## Crystals that contain cadmium: computed minimum direct gaps

Using VASP 6.6.1 at the r2SCAN+D3(BJ) level, we obtain the minimum direct gaps of 11 crystals that contain cadmium, listed in the table. The structures come from a prior relaxation with PBE. The mean atomic mass does not come from the calculations. It follows from the formula.

| crystal | structure | minimum direct gap (eV) | mean atomic mass (u) |
|---|---|---|---|
| MgCdGe2O6 | R3 | 3.004 | 37.80 |
| ZnIn4CdO8 | F-43m | 1.605 | 54.65 |
| CdSnO3 | Pnma | 1.337 | 55.82 |
| ZnCd3O4 | P-43m | 0.185 | 58.33 |
| ZnCdSe2 | P3m1 | 1.127 | 83.93 |
| ZnCdSe2 | Pmc2_1 | 1.250 | 83.93 |
| CsCdBr3 | P6_3/mmc | 3.522 | 97.01 |
| BaCdSbF | P4/nmm | 0.568 | 97.62 |
| Cd4PbSe5 | Imm2 | 1.722 | 105.17 |
| CdHgSeS | P3m1 | 0.174 | 106.01 |
| CsCdI2Cl | Pmmm | 2.199 | 106.91 |

For these crystals, knowing the mean atomic mass tells us little about the minimum direct gap. Close values of the mean atomic mass (97.01 u for CsCdBr3, 97.62 u for BaCdSbF) do not bring close values of the minimum direct gap, which are 3.522 eV and 0.568 eV. CsCdBr3 has the largest minimum direct gap in the table (3.522 eV), and CdHgSeS has the smallest minimum direct gap (0.174 eV).